## Comparing density of states near the Fermi level and lattice parameter a among crystals of space group P3m1 that contain nitrogen

The table below lists the density of states near the Fermi level and lattice parameter a of 12 crystals of space group P3m1 that contain nitrogen. All values were calculated with vdW-DF-cx in SIESTA.

| crystal | DOS within 0.2 eV of the Fermi level (states/eV per atom) | a (Å) |
|---|---|---|
| AlGaAsN | 0.1 | 3.6097 |
| Al3PN2 | 0.1 | 3.3200 |
| Zr2HfCN2 | 0.3 | 3.2505 |
| AlGaSbN | 0.3 | 3.1680 |
| Al3SbN2 | 0.2 | 3.1114 |
| HfTi2CN2 | 0.4 | 3.0962 |
| HfMo2CN2 | 0.5 | 3.0865 |
| HfV2CN2 | 0.6 | 3.0480 |
| TaWN | 0.6 | 3.0393 |
| ZrMoCN | 0.7 | 3.0339 |
| HfTi2MoN4 | 0.6 | 2.9532 |
| TiMo3CN3 | 0.3 | 2.8616 |

Among these crystals, the lattice parameter a is largest for AlGaAsN and smallest for TiMo3CN3, with values of 3.6097 Å and 2.8616 Å respectively. The table suggests an inverse connection between density of states near the Fermi level and lattice parameter a. Crystals with a higher density of states near the Fermi level usually show a smaller lattice parameter a. The trend does not hold for HfV2CN2 and TiMo3CN3. Although the density of states near the Fermi level of HfV2CN2 is higher (0.6 states/eV per atom compared with 0.3 states/eV per atom), its lattice parameter a of 3.0480 Å is larger than the 2.8616 Å of TiMo3CN3. The 4 crystals that contain aluminium have a mean lattice parameter a of 3.3023 Å, while the others have a mean of 3.0461 Å.